### Results for silicon-doped crystals: substitution energy and change in volume per atom

For 12 silicon-doped crystals, I calculated the substitution energy and change in volume per atom with PBEsol, using GPAW 26.7.0. The values are collected below.

```
crystal      crystal structure                                                                defect  substitution energy (eV)  change in volume (%)
NbP                       Imm2  Si-doped, +0.75% biaxial strain in the (100) plane, cell of 36 atoms                       1.5                 0.059
AlGa2Sb2As                Imm2                                            Si-doped, cell of 30 atoms                       1.5                 0.214
GaAlAs2                   P2/m                                            Si-doped, cell of 32 atoms                       1.0                −0.307
C                      diamond                                            Si-doped, cell of 54 atoms                       4.4                 3.063
CuAsS                     Pnma                                            Si-doped, cell of 24 atoms                      −0.3                −0.927
Ge7C                      P3m1                                            Si-doped, cell of 32 atoms                      −0.3                −0.539
Al7Te10                    R32                                            Si-doped, cell of 34 atoms                       1.7                −0.777
Al5GaSb2As4                 Cm                                            Si-doped, cell of 24 atoms                       1.6                −0.289
Ti3Al                 P6_3/mmc                                            Si-doped, cell of 24 atoms                      −0.9                −1.248
Cu3SbS4                  I-42m                                            Si-doped, cell of 32 atoms                      −1.7                −2.761
Ga3Sb2As                 I-4m2                                            Si-doped, cell of 30 atoms                       1.1                −0.495
AlCuTe2                  I-42d                                            Si-doped, cell of 32 atoms                       1.8                 0.234
```

Of the crystals listed, Si-doped C has the largest change in volume per atom, at 3.063 %, while Si-doped Cu3SbS4 has the smallest, at −2.761 %. On the whole, the substitution energy follows the change in volume per atom: where the change in volume per atom is larger, the substitution energy is usually higher too. This does not hold for Si-doped GaAlAs2 and Si-doped Al7Te10. Although the change in volume per atom of Si-doped GaAlAs2 is larger (−0.307 % compared with −0.777 %), its substitution energy is lower (1.0 eV compared with 1.7 eV).